### Formation energy, density and lattice parameter a of crystals of the Cu3Au type

Each row holds one of 7 crystals of the Cu3Au type, together with its formation energy, density and lattice parameter a. The values come from LDA calculations run in GPAW.

| crystal | formation energy (eV/atom) | density (g/cm³) | a (Å) |
|---|---|---|---|
| NbIr3 | -0.63 | 19.443 | 3.85 |
| VIr3 | -0.48 | 19.500 | 3.77 |
| SrBi3 | -0.51 | 9.875 | 4.93 |
| LuTl3 | -0.25 | 13.733 | 4.57 |
| TaIr3 | -0.68 | 21.928 | 3.86 |
| LiIn3 | -0.19 | 6.847 | 4.40 |
| FeCu3 | 0.25 | 9.228 | 3.54 |

Sorting the entries by formation energy does not put them in any recognisable order of lattice parameter a.